Table of minimum optical phonon frequency and lattice parameter a, crystals of space group P4mm that contain iodine

Below are the minimum optical phonon frequency and lattice parameter a of 8 crystals of space group P4mm that contain iodine, each obtained from a PBE calculation in VASP 6.6.1.

```json
[
  {"crystal": "NaAgHI", "min. optical phonon at Γ (cm⁻¹)": -577.76, "a (Å)": 4.077},
  {"crystal": "CsRbICl", "min. optical phonon at Γ (cm⁻¹)": 24.16, "a (Å)": 5.110},
  {"crystal": "CsNaHI", "min. optical phonon at Γ (cm⁻¹)": 29.30, "a (Å)": 4.428},
  {"crystal": "RbNaHI", "min. optical phonon at Γ (cm⁻¹)": 34.20, "a (Å)": 4.342},
  {"crystal": "KNaHI", "min. optical phonon at Γ (cm⁻¹)": 38.42, "a (Å)": 4.275},
  {"crystal": "Hf2Sn2PI", "min. optical phonon at Γ (cm⁻¹)": 54.70, "a (Å)": 4.013},
  {"crystal": "Hf2Ge2PI", "min. optical phonon at Γ (cm⁻¹)": 67.63, "a (Å)": 3.676},
  {"crystal": "Hf2Si2PI", "min. optical phonon at Γ (cm⁻¹)": 69.87, "a (Å)": 3.581}
]
```

Range of the lattice parameter a: from 3.581 Å for Hf2Si2PI to 5.110 Å for CsRbICl. A higher minimum optical phonon frequency mostly goes with a smaller lattice parameter a in this table.

One case against the trend: for CsNaHI the minimum optical phonon frequency is 29.30 cm⁻¹ and the lattice parameter a is 4.428 Å, for NaAgHI the minimum optical phonon frequency is -577.76 cm⁻¹ and the lattice parameter a is 4.077 Å. The higher minimum optical phonon frequency here comes with the larger lattice parameter a. Averaged over the 3 crystals that contain phosphorus, the lattice parameter a is 3.757 Å. Averaged over the others, it is 4.446 Å. Phonon table: negative values mark imaginary frequencies. Any imaginary frequency indicates that the structure is not stable in this arrangement.